### Distance to the site's neighbours and change in volume per atom of point defects in crystals that contain indium

For 10 point defects in crystals that contain indium, we calculated the distance to the site's neighbours and change in volume per atom with SevenNet-l3i5 in SevenNet 0.13.0, and the results are collected in the table below.

| crystal | crystal structure | defect | mean distance to neighbours (Å) | change in volume (%) |
|---|---|---|---|---|
| In | P6_3/mmc | 2.78% Sn | 3.377 | 0.02 |
| AlInSbAs | P3m1 | Pb-doped, cell of 36 atoms | 2.861 | 0.83 |
| NaInSe2 | R-3m | P-doped, cell of 28 atoms | 2.856 | -0.35 |
| AlInAs2 | P-4m2 | 12.5% Sn | 2.683 | 0.29 |
| In4AsP3 | Cm | Cd-doped, cell of 32 atoms | 2.602 | -0.26 |
| AlGaIn2As4 | R3m | Ge-doped, cell of 32 atoms | 2.576 | 0.43 |
| InAs | zinc blende | Pd-doped, cell of 32 atoms | 2.471 | -1.87 |
| AlInO3 | R3c | W-doped, cell of 40 atoms | 2.171 | 0.38 |
| InGaZnO4 | R3m | Co-doped, cell of 28 atoms | 2.111 | -2.07 |
| Al3InN4 | Pm | 25% C | 2.035 | 1.97 |

Of all entries, Al3InN4 with 25% C has the largest change in volume per atom (1.97 %) and Co-doped InGaZnO4 the smallest (-2.07 %). Comparing the distance to the site's neighbours with the change in volume per atom across the table reveals no clear trend. The 5 crystals that contain aluminium have a mean change in volume per atom of 0.78 %, compared with -0.91 % for the rest.